We report here the shear modulus and elastic constant C44 of 10 crystals of three elements, as calculated at the PBEsol level in VASP 6.6.1.

| crystal | structure | shear modulus (GPa) | C44 (GPa) |
|---|---|---|---|
| BaPbH6 | R-3m | 12.0 | 1 |
| LiRuPb2 | Heusler | 17.6 | 20 |
| SrCu2Se2 | I4/mmm | 23.6 | 15 |
| Pb5Te4Se | R-3m | 27.6 | 46 |
| CuAgGe2 | P-3m1 | 27.9 | 34 |
| Ga2In3P5 | I-4m2 | 38.3 | 49 |
| Ga4AsP3 | P-4m2 | 50.6 | 64 |
| ZrPtSn | half-Heusler | 69.0 | 76 |
| BaTiO3 | cubic perovskite | 116.4 | 125 |
| YSc3B8 | P6/mmm | 187.4 | 182 |

Broadly speaking, the shear modulus follows the elastic constant C44: where one is higher, the other is usually higher. The comparison of LiRuPb2 with SrCu2Se2 runs counter to this trend. Although LiRuPb2 has the higher elastic constant C44 of the two (20 GPa against 15 GPa), its shear modulus is lower (17.6 GPa against 23.6 GPa). The 3 crystals that contain lead have a mean shear modulus of 19.1 GPa, compared with 73.3 GPa for the remainder. At 187.4 GPa, the shear modulus of YSc3B8 is the highest in the set. The lowest value, 12.0 GPa, belongs to BaPbH6.